The table below lists the electron affinity, ionisation energy and band gap of 15 single layers, calculated with WC in Quantum ESPRESSO. We did not relax the structures again. They had been relaxed earlier with PBEsol.

| crystal | electron affinity (eV) | ionisation energy (eV) | band gap (eV) |
|---|---|---|---|
| SnSiO3 | 1.9 | 5.62 | 3.76 |
| HfSnO3 | 2.0 | 5.49 | 3.49 |
| BiSbI6 | 3.9 | 6.18 | 2.29 |
| GeSn2S3 | 3.2 | 4.58 | 1.33 |
| GeS | 3.4 | 4.61 | 1.23 |
| Pt3Te2Se4 | 4.2 | 5.32 | 1.10 |
| ZrHf2S6 | 5.2 | 6.34 | 1.09 |
| In2Te5 | 3.9 | 4.94 | 1.05 |
| Hf2SnS6 | 5.5 | 6.52 | 1.04 |
| Ge2SeS | 3.4 | 4.40 | 1.02 |
| PbBi2Te4 | 4.4 | 5.42 | 0.99 |
| SnBi2Te4 | 4.4 | 5.10 | 0.71 |
| PbTe | 4.3 | 4.95 | 0.68 |
| HfSeS | 5.0 | 5.70 | 0.66 |
| NiSnBr4 | 5.3 | 5.72 | 0.41 |

SnSiO3 came out with the largest band gap, 3.76 eV, while NiSnBr4 had the smallest band gap, 0.41 eV. There was a general trend in the table for the electron affinity to be smaller when the band gap was larger.

An exception to this was found in ZrHf2S6 compared with PbTe: 1.09 eV against 0.68 eV for the band gap, which is larger for ZrHf2S6, but 5.2 eV against 4.3 eV for the electron affinity, which is larger for ZrHf2S6. In2Te5 and Hf2SnS6 had nearly the same band gap (1.05 eV and 1.04 eV) but clearly different electron affinities (3.9 eV and 5.5 eV).